Density, density of states near the Fermi level and mean nearest-neighbour distance in a set of crystals of two elements

We calculated the density, density of states near the Fermi level and mean nearest-neighbour distance of 8 crystals of two elements with revTPSS in VASP, and the table collects the results. Unlike the other columns, the mean atomic mass comes directly from the formula, not from the calculations.

| crystal | structure | density (g/cm³) | DOS within 0.2 eV of the Fermi level (states/eV per atom) | mean atomic mass (u) | mean nearest-neighbour distance (Å) |
|---|---|---|---|---|---|
| LaB6 | Pm-3m | 4.8 | 0.1 | 29.11 | 1.848 |
| Ti2N | I4_1/amd | 4.9 | 0.5 | 36.58 | 2.054 |
| NbO2 | rutile | 5.7 | 0.5 | 41.63 | 2.038 |
| SiSn | R-3m | 4.5 | 0.3 | 73.40 | 2.545 |
| SrGa2 | P6/mmm | 5.0 | 0.4 | 75.69 | 2.802 |
| LiPb | WC type | 7.6 | 0.4 | 107.07 | 3.040 |
| WAs2 | P6_222 | 11.7 | 0.5 | 111.23 | 2.695 |
| W2C | P-31m | 17.1 | 0.6 | 126.56 | 2.092 |

The density of states near the Fermi level ranges from 0.1 states/eV per atom for LaB6 to 0.6 states/eV per atom for W2C. The density of states near the Fermi level and the density tend to rise together: a higher density of states near the Fermi level usually means a higher density. The tendency does not hold for Ti2N and LiPb. Although Ti2N has the higher density of states near the Fermi level, 0.5 states/eV per atom compared with 0.4 states/eV per atom, its density of 4.9 g/cm³ is lower than the 7.6 g/cm³ of LiPb.